This table covers 6 crystals of two elements. It shows melting point, reflectance at 589 nm and extinction coefficient at 589 nm. These were computed with r2SCAN, using VASP 6.6.1. A machine-learned potential gave a first melting point, which was then corrected to r2SCAN.

```
crystal     structure  melting point (K)  reflectance at 589 nm (%)  extinction coefficient at 589 nm
SnTe        rock salt              957.4                      72.82                              5.32
PbSe        rock salt             1303.7                      49.77                              1.26
Mg2Si    antifluorite             1410.6                      43.88                              0.03
MgSe      zinc blende             1578.5                      14.14                              0.00
MgSe        rock salt             1747.9                      19.29                              0.00
BP        zinc blende             2501.1                      26.58                              0.00
```

Crystals with a higher extinction coefficient at 589 nm mostly have a lower melting point. Group the crystals. 3 of them have the rock-salt structure, with a mean melting point of 1336.3 K. The others give a mean of 1830.1 K.